# Calculated elastic constants C44 of crystals that contain oxygen

We calculate the elastic constants C44 of 20 crystals that contain oxygen with optB88-vdW, using CP2K, and collect the results in the table below. The mean atomic mass is not a calculated result. It follows from the formula.

| crystal | mean atomic mass (u) | C44 (GPa) |
|---|---|---|
| WO3 (P4/nmm) | 57.96 | 59 |
| BaSnO3 (cubic perovskite) | 60.81 | 97 |
| SnPbO3 (cubic perovskite) | 74.78 | 82 |
| CaTiO3 (cubic perovskite) | 27.19 | 97 |
| InAgO2 (R-3m) | 63.67 | 3 |
| CaSnO3 (cubic perovskite) | 41.36 | 75 |
| AgBiO2 (R-3m) | 87.21 | 13 |
| SrSnO3 (cubic perovskite) | 50.87 | 86 |
| SrTiO3 (cubic perovskite) | 36.70 | 113 |
| Ba2HfO4 (I4/mmm) | 73.88 | 46 |
| Ba2ZrO4 (I4/mmm) | 61.41 | 39 |
| HfO2 (rutile) | 70.16 | 103 |
| OsO3 (ReO3 type) | 59.56 | 66 |
| BaTiO3 (cubic perovskite) | 46.64 | 124 |
| SiO2 (CdI2 type) | 20.03 | 5 |
| MgSnO3 (cubic perovskite) | 38.20 | 59 |
| LaAgO2 (R-3m) | 69.69 | 8 |
| PbZrO3 (cubic perovskite) | 69.28 | 70 |
| Ba2TiO4 (I4/mmm) | 55.22 | 44 |
| ReO3 (ReO3 type) | 58.55 | 69 |

In this table, elastic constant C44 and mean atomic mass show no clear relation. A mean elastic constant C44 of 8 GPa holds for the 3 crystals that contain silver, against 73 GPa for the remaining ones.